For 8 silicon vacancies, the defect formation energy and density of states near the Fermi level were calculated with r2SCAN. The calculations were run in VASP, and the results are collected in the table below.

```
crystal      crystal structure                                                      defect  defect formation energy (eV)  DOS within 0.4 eV of the Fermi level (states/eV per atom)
Cr3Si                    Pm-3n                                Si vacancy, cell of 31 atoms                         4.099                                                       0.65
Ta2W2Si7Ge                  Cm                  Si vacancy (site 4 of 7), cell of 35 atoms                         2.452                                                       0.25
PdPtSi2                 P2_1/m                  Si vacancy (site 2 of 2), cell of 31 atoms                         0.616                                                       0.22
Pd2Si                     Pnma                                Si vacancy, cell of 23 atoms                        −0.078                                                       0.27
Ti2NiPtSi2              Pmn2_1  Si vacancy (next to 3 Ni, 1 Pt and 5 Ti), cell of 23 atoms                         3.776                                                       0.60
TaWMo2Si8                 Pmmm  Si vacancy (next to 4 Mo, 5 Si and 1 Ta), cell of 23 atoms                         2.886                                                       0.32
SnGeSiC                     Pm                 Si vacancy (next to 4 Ge), cell of 23 atoms                         0.623                                                       0.12
La2CuIr4Si3              P-4m2                  Si vacancy (4-fold site), cell of 29 atoms                         2.275                                                       0.39
```

A higher defect formation energy usually goes together with a higher density of states near the Fermi level in this table. The Si vacancy in SnGeSiC and the Si vacancy in Pd2Si run against this tendency. The Si vacancy in SnGeSiC has the higher defect formation energy (0.623 eV against −0.078 eV), yet its density of states near the Fermi level is lower (0.12 states/eV per atom against 0.27 states/eV per atom).

All defects are taken as neutral. The energies are given for atoms exchanged with the pure elements.